Listed below are 16 crystals that contain germanium. For each, the formation energy, volume per atom, density of states near the Fermi level and density were calculated with PBE, using CP2K 2026.2.

| crystal | formation energy (eV/atom) | volume per atom (Å³) | DOS within 0.2 eV of the Fermi level (states/eV per atom) | density (g/cm³) |
|---|---|---|---|---|
| TiGeSe4 (Cmmm) | -0.4493 | 24.051 | 0.48 | 5.02 |
| TaSi2Ge3 (P3m1) | 0.4352 | 22.998 | 0.64 | 5.48 |
| Si2Ge5C (P3m1) | 0.3065 | 20.085 | 0.08 | 4.46 |
| LaVGe3 (P6_3/mmc) | -0.5253 | 19.893 | 0.45 | 6.81 |
| Ga3Ge (P6_3/mmc) | 0.1163 | 19.550 | 0.48 | 5.98 |
| Zr4Si3Ge (P2/m) | -0.5952 | 18.855 | 0.38 | 5.74 |
| LaCo2SiGe (I4mm) | -0.5836 | 16.817 | 0.79 | 7.06 |
| ZrPd3Si3Ge (Pm) | -0.4130 | 16.159 | 0.40 | 7.29 |
| LuNi2Ge2 (I4/mmm) | -0.5869 | 16.013 | 0.65 | 9.08 |
| Pd2Ge (P-62m) | -0.4730 | 15.594 | 0.23 | 10.13 |
| WGe (Pmma) | 0.5053 | 15.498 | 0.89 | 13.74 |
| NiPd2MoGe2 (P-4m2) | -0.1234 | 15.341 | 1.04 | 9.25 |
| NiGe (NiAs type) | -0.2623 | 14.341 | 0.51 | 7.60 |
| NiPdGe (P4/nmm) | -0.4409 | 14.073 | 0.18 | 9.35 |
| Co2Pt2Si3Ge (Pm) | -0.5189 | 13.932 | 0.20 | 9.91 |
| Cr3Mo3Ge2 (R32) | -0.0525 | 13.835 | 0.71 | 8.84 |

The volume per atom and the density tend to move in opposite directions. Where the volume per atom is larger, the density is mostly lower. Pd2Ge and Cr3Mo3Ge2 form an exception. The volume per atom of Pd2Ge is 15.594 Å³, against 13.835 Å³ for Cr3Mo3Ge2. The density of Pd2Ge is 10.13 g/cm³, which is higher than the 8.84 g/cm³ of Cr3Mo3Ge2. Why is Pd2Ge denser than Cr3Mo3Ge2? Its atoms are heavier on average, 95 u against 74 u. The larger volume per atom of Pd2Ge does not offset this. Density is mass over volume, so this is the entire reason. Some crystals in this list exist only on paper. The calculations do not show whether they can be made.